Lattice parameter b and lattice parameter a computed for crystals of space group Immm that contain antimony

The following table gives calculated lattice parameter b and lattice parameter a for 7 crystals of space group Immm that contain antimony. The calculations used SevenNet-l3i5 and were carried out with SevenNet 0.13.0. Mean atomic masses are derived from the formulas and do not depend on the calculations.

```
crystal   mean atomic mass (u)  b (Å)   a (Å)
Y3Sb2As                     98  6.110  4.2774
ScSbTe3                    110  6.116  4.2018
GaSbTe3                    115  6.174  4.3941
InSbTe3                    124  6.304  4.4733
Sb2Te3                     125  6.310  4.4122
BiSbTe3                    143  6.353  4.4670
Li9BiSb2                    43  6.616  4.6714
```

Li9BiSb2 shows the largest lattice parameter b in the set, 6.616 Å, while Y3Sb2As shows the smallest, 6.110 Å. As a tendency, the lattice parameter a is larger for crystals whose lattice parameter b is larger. The tendency does not hold for ScSbTe3 and Y3Sb2As. Although the lattice parameter b of ScSbTe3 is larger (6.116 Å compared with 6.110 Å), its lattice parameter a, 4.2018 Å, is smaller than that of Y3Sb2As, 4.2774 Å.